## Mean nearest-neighbour distance, elastic constant C13 and heat capacity at 300 K of crystals of space group I-42d: calculated values

Calculations with PET-OMAD-S in UPET 0.3.1 were made for 9 crystals of space group I-42d, and the mean nearest-neighbour distance, elastic constant C13 and heat capacity at 300 K obtained from them are listed below.

```
crystal  mean nearest-neighbour distance (Å)  C13 (GPa)  isobaric heat capacity at 300 K (J/(K·mol of atoms))
GaCuSe2                               2.3945         56                                                  23.8
LiInTe2                               2.7433         22                                                  23.7
ZnGeAs2                               2.4413         48                                                  23.5
MgSnAs2                               2.6164         40                                                  23.4
Ga2AsP                                2.3812         53                                                  22.7
Al2AsP                                2.3937         59                                                  21.5
BeSnP2                                2.2597         55                                                  20.5
CuBS2                                 2.0139         93                                                  19.6
ScInN2                                2.1080        120                                                  19.3
```

As a tendency, the mean nearest-neighbour distance decreased across the table as the elastic constant C13 increased. One exception was GaCuSe2: its elastic constant C13 was higher than that of Ga2AsP (56 GPa against 53 GPa), yet its mean nearest-neighbour distance, 2.3945 Å, was larger than the 2.3812 Å of Ga2AsP. Of all the crystals listed, ScInN2 had the highest elastic constant C13 and LiInTe2 the lowest.